Calculated density, minimum direct gap and lattice parameter a for crystals with the wurtzite structure

We calculated the density, minimum direct gap and lattice parameter a of 7 crystals with the wurtzite structure with PBEsol, using CP2K 2026.2. The table collects the results. The mean atomic mass is read off the formula. It is not an output of the calculations.

```
crystal  density (g/cm³)  minimum direct gap (eV)   a (Å)  mean atomic mass (u)
SiC                 3.20                    3.882  3.0813                    20
AlP                 2.31                    2.313  3.8814                    29
BAs                 5.14                    2.080  3.3799                    43
AlAs                3.61                    1.608  4.0386                    51
GaP                 4.11                    1.228  3.8481                    50
ZnSe                5.26                    1.116  4.0018                    72
GaAs                5.17                    0.185  4.0229                    72
```

Crystals with a higher mean atomic mass mostly have a larger lattice parameter a too. ZnSe and AlAs go against this. ZnSe has the higher mean atomic mass, 72 u to 51 u, while its lattice parameter a of 4.0018 Å is smaller than the 4.0386 Å of AlAs. The lattice parameter a ranges from 3.0813 Å for SiC up to 4.0386 Å for AlAs.